Computed maximum shift of a host atom and outward shift of the neighbours for point defects in crystals that contain molybdenum

Calculation setup: PBEsol, code GPAW. The table gives maximum shift of a host atom and outward shift of the neighbours for 8 point defects in crystals that contain molybdenum.

| crystal | crystal structure | defect | max. shift of a host atom (Å) | mean outward shift of neighbours (Å) |
|---|---|---|---|---|
| MoSe2 | – | Mo vacancy, sheet, cell of 35 atoms | 0.065 | -0.064 |
| NbMoB4 | P6/mmm | Mo vacancy, cell of 23 atoms | 0.055 | -0.052 |
| Ti2NbAl12Mo | Pmmm | Mo-on-Al antisite (site 6 of 6), cell of 32 atoms | 0.092 | -0.033 |
| W7Mo | P-4m2 | Mo vacancy, cell of 31 atoms | 0.105 | -0.030 |
| ZrMo2 | cubic Laves | Mo-on-Zr antisite, cell of 24 atoms | 0.024 | -0.020 |
| W3MoO12 | P4mm | Mo-on-W antisite (site 3 of 3), cell of 32 atoms | 0.017 | -0.008 |
| W2MoS6 | – | Mo vacancy, sheet, cell of 35 atoms | 0.049 | 0.033 |
| NbMoAs2 | P-3m1 | As-on-Nb antisite (site 1 of 2), cell of 32 atoms | 0.307 | 0.044 |

The largest maximum shift of a host atom in the table belongs to the As-on-Nb antisite in NbMoAs2 (0.307 Å), the smallest to the Mo-on-W antisite in W3MoO12 (0.017 Å). In this set, maximum shift of a host atom does not follow outward shift of the neighbours in any clear way. For the 3 entries that contain niobium, the average maximum shift of a host atom comes to 0.151 Å, and for the remainder to 0.052 Å.